**Calculated formation energy, bulk modulus and volume per atom of crystals of space group Cmmm**

For this numerical experiment the formation energy, bulk modulus and volume per atom of 19 crystals of space group Cmmm were calculated with PBEsol, using the unnamed code, and the results are collected in the following table. The column giving the mean atomic mass is determined by the formula of each crystal rather than by the calculations.

| crystal | mean atomic mass (u) | formation energy (eV/atom) | bulk modulus (GPa) | volume per atom (Å³) |
|---|---|---|---|---|
| GaMoO4 | 38.3 | −1.933 | 228.58 | 10.4 |
| ZrHfO4 | 55.6 | −3.478 | 216.03 | 12.6 |
| In3Pb | 137.9 | 0.000 | 45.15 | 26.8 |
| GaIn3Se4 | 91.3 | −0.423 | 53.01 | 23.6 |
| Mo5B6 | 49.5 | −0.516 | 328.12 | 9.7 |
| Pb6Te4SeS | 155.4 | −0.396 | 47.29 | 31.4 |
| TiGeO4 | 30.7 | −2.427 | 226.91 | 9.9 |
| ZnCdO2 | 52.4 | −1.201 | 112.60 | 14.4 |
| VWSi4 | 57.9 | −0.496 | 208.69 | 13.0 |
| Ti2NbMoN4 | 42.6 | −1.323 | 324.61 | 9.8 |
| NbRuO4 | 43.0 | −1.872 | 257.66 | 11.0 |
| VIrO4 | 51.2 | −1.632 | 275.30 | 10.1 |
| In3Ni2Au | 109.8 | −0.208 | 112.42 | 18.4 |
| TaNbMo4 | 109.6 | −0.142 | 253.63 | 16.0 |
| NbMo | 94.4 | −0.084 | 231.84 | 16.3 |
| SnPb3S4 | 108.6 | −0.536 | 60.10 | 25.2 |
| TiAl2 | 33.9 | −0.440 | 114.88 | 15.6 |
| TiIrO4 | 50.7 | −1.940 | 261.28 | 10.5 |
| InMoO4 | 45.8 | −1.773 | 197.79 | 12.0 |

- Within the table, In3Pb has the highest formation energy, at 0.000 eV/atom, while ZrHfO4 has the lowest, at −3.478 eV/atom.
- As a rule, though not without exceptions, the crystals with a larger volume per atom are also those with a higher formation energy.
- Not all crystals follow the trend, as ZrHfO4 and Mo5B6 show. The volume per atom is larger for ZrHfO4 (12.6 Å³ versus 9.7 Å³), but the formation energy of ZrHfO4, −3.478 eV/atom, is lower than that of Mo5B6, −0.516 eV/atom.
- If only the 8 crystals that contain oxygen are considered, the average formation energy is −2.032 eV/atom, whereas the other crystals give an average of −0.415 eV/atom.